# Table of distance to the site's neighbours, substitution energy and change in volume per atom for point defects in crystals that contain mercury

For 10 point defects in crystals that contain mercury, the table gives the distance to the site's neighbours, substitution energy and change in volume per atom as calculated with PBEsol in the unnamed code.

| crystal | crystal structure | defect | mean distance to neighbours (Å) | substitution energy (eV) | change in volume (%) |
|---|---|---|---|---|---|
| Cu2HgSnTe4 | I-42m | Bi-doped, cell of 32 atoms | 3.028 | 0.93 | 2.05 |
| Cd4Hg2SeS5 | Cm | Cl-doped, cell of 36 atoms | 2.827 | 0.16 | 1.87 |
| Ag2HgSnSe2S2 | C2 | Cl-doped, cell of 32 atoms | 2.990 | −0.12 | 1.61 |
| Cd7HgTe2Se6 | Amm2 | Cl-doped, cell of 32 atoms | 2.805 | 0.22 | 1.24 |
| HgZnTe2 | I-42d | Bi-doped, cell of 32 atoms | 2.740 | 1.38 | 0.28 |
| Zn4Hg2Te3Se3 | P3m1 | Bi-doped, cell of 36 atoms | 2.656 | 1.44 | 0.00 |
| Ac4LiHgGe2 | R-3m | Al-doped, cell of 32 atoms | 3.271 | 0.61 | −0.12 |
| HgS | zinc blende | Au-doped, cell of 54 atoms | 2.444 | 1.12 | −0.66 |
| MgHgTeSe | R3m | P-doped, cell of 28 atoms | 2.474 | 1.77 | −1.31 |
| Na4HgP2 | R-3m | C-doped, cell of 28 atoms | 2.056 | 4.54 | −3.20 |

On the whole, the distance to the site's neighbours is smaller where the substitution energy is higher. The tendency does not hold for Bi-doped Cu2HgSnTe4 and Cl-doped Cd4Hg2SeS5: Bi-doped Cu2HgSnTe4 has the higher substitution energy, 0.93 eV against 0.16 eV, but a larger distance to the site's neighbours, 3.028 Å against 2.827 Å.

The 3 crystals that contain sulfur have a mean substitution energy of 0.39 eV. For the others, the mean is 1.56 eV. Looking at the substitution energy column, the highest value belongs to C-doped Na4HgP2 (4.54 eV) and the lowest to Cl-doped Ag2HgSnSe2S2 (−0.12 eV).